This table holds the volume per atom, density and density of states near the Fermi level of 10 crystals that contain zirconium. The numbers come from PBE+D3(BJ) calculations run in VASP 6.6.1. The mean atomic mass is not a calculated result. It follows from the formula.

| crystal | structure | volume per atom (Å³) | density (g/cm³) | mean atomic mass (u) | DOS within 0.2 eV of the Fermi level (states/eV per atom) |
|---|---|---|---|---|---|
| ZrTiTe2Se2 | P2/m | 24.77 | 6.2 | 92.0 | 0.302 |
| ZrSnTe2Se2 | P2/m | 28.64 | 6.0 | 103.8 | 0.391 |
| ZrPtSe3S | P3m1 | 21.84 | 7.0 | 92.5 | 0.160 |
| Zr4C3 | R-3m | 14.56 | 6.5 | 57.3 | 0.430 |
| ZrTeSe | P3m1 | 26.46 | 6.2 | 99.3 | 0.257 |
| ZrTiP2Cl2 | Pmm2 | 21.42 | 3.5 | 45.3 | 0.159 |
| YZrCl2 | R3m | 24.52 | 4.2 | 62.8 | 0.916 |
| ZrHfTiTe6 | P3m1 | 27.26 | 7.3 | 120.4 | 0.380 |
| ZrHf2Te2Se4 | C2/m | 25.98 | 7.2 | 113.3 | 0.175 |
| ZrSn2Te3Se3 | P3m1 | 27.43 | 6.4 | 105.4 | 0.352 |

Of all crystals in the table, YZrCl2 has the highest density of states near the Fermi level (0.916 states/eV per atom). ZrTiP2Cl2 has the lowest density of states near the Fermi level (0.159 states/eV per atom). We find no clear link between volume per atom and density of states near the Fermi level in this data. 6 crystals in the table contain selenium. Their mean density of states near the Fermi level is 0.273 states/eV per atom. For the others, the mean is 0.471 states/eV per atom. Compare ZrTiTe2Se2 and YZrCl2. The volume per atom is nearly equal (24.77 Å³ and 24.52 Å³). The density of states near the Fermi level, however, is 0.302 states/eV per atom and 0.916 states/eV per atom.